**Calculated net spin moment per atom and degree of spin polarisation near the Fermi level for a set of crystals that contain carbon**

For 10 crystals that contain carbon, the net spin moment per atom and degree of spin polarisation near the Fermi level listed in the table are results of calculations carried out with VASP at the TPSS level. The crystal structures used here had previously been relaxed with PBE.

| crystal | net moment per atom (μB) | degree of spin polarisation (%) |
|---|---|---|
| Hf4Cr2CN (P-3m1) | 0.60 | 3.92 |
| Mn6Hg2CN (P4/mmm) | 1.92 | 40.65 |
| Hf4VCN4 (R3m) | 0.13 | 37.84 |
| Ti4Cr2CN (P-3m1) | 0.54 | 7.55 |
| Cd2Co3Ni3C2 (P4mm) | 0.19 | 22.94 |
| Mn2FeSiC (P4/mmm) | 0.46 | 29.93 |
| Mn2GaFeC (P4/mmm) | 0.91 | 21.62 |
| LaMn2Ge2C (P4/mmm) | 0.22 | 7.92 |
| Fe4C (Pm-3m) | 1.65 | 62.34 |
| VC (WC type) | 0.34 | 11.53 |

Within this table, the net spin moment per atom and the degree of spin polarisation near the Fermi level show no clear relation to each other. Of the crystals in the table, Fe4C has the highest degree of spin polarisation near the Fermi level, at 62.34 %, while Hf4Cr2CN has the lowest, at 3.92 %. Those 3 crystals in the table that contain iron show a mean degree of spin polarisation near the Fermi level of 37.96 %, the rest one of 18.91 %.